For 9 crystals of space group P3m1, the table gives the volumes per atom as calculated with PBE in CP2K. Unlike the other columns, the mean atomic mass is fixed by the formula alone.

```
crystal     mean atomic mass (u)  volume per atom (Å³)
ZrHfTiN3                   59.93                  11.2
Mg2CdO3                    34.84                  14.0
Ga6Sb2P3N                  64.07                  22.4
Zn2Hg2TeS3                 94.47                  25.8
AlIn2As3                   80.23                  27.7
Si5C3                      22.06                  11.7
SiGe3Sn4                   90.10                  29.8
MgZn3S4                    43.59                  21.1
Cd2TeO                     92.10                  25.7
```

Where the volume per atom is larger, the mean atomic mass is mostly higher too. The tendency does not hold for Mg2CdO3 and ZrHfTiN3: the volume per atom of Mg2CdO3 is larger (14.0 Å³ against 11.2 Å³), but its mean atomic mass, 34.84 u, is lower than that of ZrHfTiN3, 59.93 u. AlIn2As3 and Cd2TeO form another exception. Although the volume per atom of AlIn2As3 is larger (27.7 Å³ against 25.7 Å³), its mean atomic mass is lower (80.23 u against 92.10 u). In the table, the largest volume per atom belongs to SiGe3Sn4 (29.8 Å³) and the smallest volume per atom to ZrHfTiN3 (11.2 Å³).